Films that contain aluminium: ionisation energy and band gap

For 16 films that contain aluminium, the ionisation energy and band gap given here were computed with PBE+D3(BJ), using GPAW. All structures were first relaxed with PBEsol, and the properties were then calculated on those geometries.

| crystal | crystal structure | film | ionisation energy (eV) | band gap (eV) |
|---|---|---|---|---|
| AlGaO3(11-20) | R3c | 9.8 Å | 7.1 | 2.3 |
| Al2O3(0001) | R-3c | 8.7 Å | 6.6 | 4.9 |
| AlP(110) | zinc blende | 13.6 Å | 5.7 | 1.0 |
| GaAlN2(11-20) | P3m1 | 7.9 Å | 5.7 | 2.2 |
| Al3GaP4(010) | Cm | 9.6 Å | 5.6 | 1.8 |
| Al2InAsP2(100) | Imm2 | 8.0 Å | 5.4 | 1.3 |
| AlGa2N3(010) | Imm2 | 4.7 Å | 5.4 | 1.4 |
| AlInP2(11-20) | R3m | 6.0 Å | 5.3 | 0.6 |
| AlIn2P3(010) | Imm2 | 18.2 Å | 5.2 | 1.3 |
| GaAlAs2(11-20) | R3m | 18.0 Å | 5.1 | 0.9 |
| Al5AsP4(100) | I-4 | 13.1 Å | 5.1 | 0.4 |
| Al2PN(11-20) | R3m | 8.6 Å | 5.0 | 0.7 |
| AlGa2SbAs2(11-20) | P3m1 | 8.2 Å | 4.9 | 0.8 |
| AlSb(110) | zinc blende | 17.4 Å | 4.7 | 0.7 |
| AlN(110) | rock salt | 8.6 Å | 4.5 | 1.1 |
| Al2TeC(11-20) | R3m | 12.7 Å | 4.5 | 0.4 |

On the whole, the band gap follows the ionisation energy. Where the ionisation energy is higher, the band gap is usually larger too. Among the crystals that break the pattern are AlInP2(11-20) and AlN(110), where a higher ionisation energy for AlInP2(11-20) (5.3 eV against 4.5 eV) goes with a smaller band gap (0.6 eV against 1.1 eV). Another departure from the trend appears with AlP(110) and AlGa2N3(010). Although the ionisation energy of AlP(110) is higher (5.7 eV compared with 5.4 eV for AlGa2N3(010)), its band gap (1.0 eV) is smaller than that of AlGa2N3(010) (1.4 eV).